Calculated values: mean nearest-neighbour distance and minimum optical phonon frequency of crystals of space group P-3m1

This table covers 12 crystals of space group P-3m1. Their mean nearest-neighbour distance and minimum optical phonon frequency were obtained from calculations with PET-OMat-S in UPET 0.3.1.

```
crystal,mean nearest-neighbour distance (Å),min. optical phonon at Γ (cm⁻¹)
Sc2BN3,2.09,-514.8
RuMo5N6,2.16,86.7
HfTaVC3,2.19,73.2
HfTa5C6,2.24,72.0
Ti4Mo2BN,2.32,-72.5
Ni7RuSi4,2.34,74.2
GaAuS2,2.59,-45.2
BaEuSi4,2.67,80.4
PdPt2,2.79,61.7
HgPb2Te2Se,3.12,26.6
Sn3Te2Se,3.12,-34.5
HgPb2Te3,3.19,22.4
```

The minimum optical phonon frequency does not follow the mean nearest-neighbour distance in any evident manner here. The minimum optical phonon frequency ranges from -514.8 cm⁻¹ for Sc2BN3 to 86.7 cm⁻¹ for RuMo5N6. The 3 crystals that contain nitrogen have a mean minimum optical phonon frequency of -166.9 cm⁻¹. For the others, the mean is 36.8 cm⁻¹. In the table, negative phonon frequencies denote imaginary frequencies, which indicate that the structure is not stable in this form. Such calculations leave open whether each of these crystals can be synthesized. Some of them have been described only theoretically.